### Table of longitudinal speed of sound, Young's modulus and density for crystals of space group C2/m that contain oxygen

Here we collect the longitudinal speed of sound, Young's modulus and density of 9 crystals of space group C2/m that contain oxygen. The values come from calculations with PBEsol, run in the unnamed plane-wave code.

\begin{tabular}{lrrr}
\hline
crystal & longitudinal speed of sound (km/s) & Young's modulus (GPa) & density (g/cm³) \\
\hline
SrCa4O5 & 7.354 & 180 & 3.835 \\
TiV3O8 & 9.215 & 295 & 4.639 \\
W2S3O3 & 4.100 & 75 & 5.172 \\
ScIn2Cu3O6 & 5.673 & 104 & 5.831 \\
AlGa2Cu3O6 & 6.668 & 182 & 5.933 \\
NaBiO3 & 3.755 & 62 & 6.108 \\
TlCu7O4 & 3.694 & 19 & 6.988 \\
MgTa2O6 & 5.016 & 127 & 7.216 \\
Tl2CuAuO2 & 1.701 & 12 & 9.125 \\
\hline
\end{tabular}

The density is highest for Tl2CuAuO2, at 9.125 g/cm³. It is lowest for SrCa4O5, at 3.835 g/cm³. There is an inverse trend between the longitudinal speed of sound and the density. Crystals with a higher longitudinal speed of sound mostly show a lower density. AlGa2Cu3O6 and W2S3O3 break the pattern. The longitudinal speed of sound is 6.668 km/s for AlGa2Cu3O6 and 4.100 km/s for W2S3O3. The density is 5.933 g/cm³ for AlGa2Cu3O6 and 5.172 g/cm³ for W2S3O3, so that of AlGa2Cu3O6 is higher. Crystals that contain copper number 4. On average their density is 6.969 g/cm³, against 5.394 g/cm³ for the others.

These calculations do not show whether all of these crystals can be made. Some exist only on paper.